## Table of maximum gap near the Fermi level, maximum shift of a host atom, outward shift of the neighbours and defect formation energy for point defects in crystals that contain selenium

PBE+D3(BJ) calculations in GPAW 26.7.0 gave the maximum gap near the Fermi level, maximum shift of a host atom, outward shift of the neighbours and defect formation energy listed here for 7 point defects in crystals that contain selenium.

```
crystal	crystal structure	defect	max. gap near the Fermi level (eV)	max. shift of a host atom (Å)	mean outward shift of neighbours (Å)	defect formation energy (eV)
HfSeS	Cm	Se vacancy (site 3 of 3), cell of 26 atoms	0.90	0.295	0.29	3.48
SiSe2	Ibam	Se-on-Si antisite, cell of 36 atoms	1.32	0.395	0.22	3.18
Ga8Se7S	P3m1	Ga vacancy (site 5 of 8), cell of 47 atoms	0.27	1.193	-0.63	2.58
Sn4Se7S	Pm	S-on-Sn antisite (site 3 of 4), cell of 24 atoms	0.53	0.119	-0.08	2.23
As2Se3	C2/m	Se vacancy (site 3 of 3), cell of 29 atoms	0.45	0.357	-0.11	1.33
WMoSe4	P-6m2	Mo-on-W antisite, +0.75% biaxial strain in the (0001) plane, cell of 24 atoms	0.75	0.006	0.00	-0.38
WMo3Se5S3	P3m1	S-on-Se antisite (site 5 of 5), cell of 36 atoms	0.42	0.035	-0.03	-0.53
```

Of all entries, the Se-on-Si antisite in SiSe2 has the largest maximum gap near the Fermi level (1.32 eV) and the Ga vacancy in Ga8Se7S the smallest maximum gap near the Fermi level (0.27 eV). In most cases, a crystal with a larger maximum gap near the Fermi level also has a larger outward shift of the neighbours. One exception is the Se-on-Si antisite in SiSe2 compared with the Se vacancy in HfSeS: a larger maximum gap near the Fermi level (1.32 eV against 0.90 eV), but a smaller outward shift of the neighbours (0.22 Å against 0.29 Å). The energies given are for neutral defects whose atoms are exchanged with the pure elements.